# Distance to the site's neighbours, substitution energy and change in volume per atom of point defects in crystals that contain magnesium

All of the numbers in the following table come from calculations with SevenNet-l3i5, run in SevenNet. They give the distance to the site's neighbours, substitution energy and change in volume per atom of 10 point defects in crystals that contain magnesium.

| crystal | crystal structure | defect | mean distance to neighbours (Å) | substitution energy (eV) | change in volume (%) |
|---|---|---|---|---|---|
| MgO | rock salt | As-doped, cell of 54 atoms | 2.353 | 9.239 | 5.0 |
| MgZn2O3 | Cmc2_1 | Sb-doped, cell of 24 atoms | 2.273 | 4.919 | 4.0 |
| Lu2MgS4 | spinel | Ag-doped, cell of 28 atoms | 2.554 | 2.851 | 0.4 |
| Mg4Se3S | Pm | As-doped, cell of 32 atoms | 2.516 | 2.247 | 1.0 |
| MgO2 | Pa-3 | B-doped, cell of 48 atoms | 1.296 | 2.076 | 1.5 |
| MgSiN2 | Pna2_1 | F-doped, cell of 32 atoms | 1.878 | 1.936 | 2.3 |
| MgZn2Cd2S5 | R3m | Se-doped, cell of 40 atoms | 2.527 | 0.393 | 0.8 |
| Mg3Ni20B6 | Fm-3m | Co-doped, cell of 29 atoms | 2.084 | 0.252 | -0.1 |
| MgZnO2 | P-6m2 | F-doped, cell of 32 atoms | 2.207 | 0.142 | 1.3 |
| MgCdS2 | P3m1 | Al-doped, cell of 36 atoms | 2.299 | -1.006 | -1.3 |

Reading down the column, we find that the substitution energy is highest for As-doped MgO, at 9.239 eV, and lowest for Al-doped MgCdS2, at -1.006 eV. As a rule of thumb for this table, a larger change in volume per atom mostly comes with a higher substitution energy, even if not every pair of crystals follows it. The comparison of F-doped MgSiN2 with Ag-doped Lu2MgS4 goes against the trend. Although F-doped MgSiN2 has the larger change in volume per atom of the two, 2.3 % rather than 0.4 %, its substitution energy is lower: 1.936 eV against 2.851 eV. A second exception comes from F-doped MgZnO2 and Se-doped MgZn2Cd2S5. Of the two, F-doped MgZnO2 has the larger change in volume per atom, 1.3 % against 0.8 %, yet its substitution energy of 0.142 eV is lower than the 0.393 eV of Se-doped MgZn2Cd2S5. Averaged over the 4 crystals that contain oxygen, the substitution energy is 4.094 eV. For all the other crystals, the average is 1.112 eV. In this example the defects carry no charge, and their energies are for atoms exchanged with the pure elements.